## How crystals that contain copper compare in net spin moments per atom

VASP calculations at the r2SCAN level supplied the net spin moments per atom of the 9 crystals that contain copper collected here. All geometries had first been relaxed with PBE+U, a different method from the one used here. One column stands apart: the mean atomic mass follows from the composition, not from the calculations.

```
crystal     structure  mean atomic mass (u)  net moment per atom (μB)
Ba3VCuO6         C2/c                  56.6                      0.18
TaCrCuO4       P4_122                  51.5                      0.00
MnCuSbO4         Pnma                  43.5                      0.74
Fe2CuSb2O8        P-1                  42.1                      0.00
RbFeCu2F6       Fm-3m                  38.2                      0.50
NaNiCuO2         Pnma                  35.4                      0.40
Co11CuO16        P2/m                  34.6                      0.07
VCu2SiO5         P2_1                  31.8                      0.22
Na4VCuO5         Cmcm                  26.0                      0.18
```

No clear link between mean atomic mass and net spin moment per atom emerges from these rows.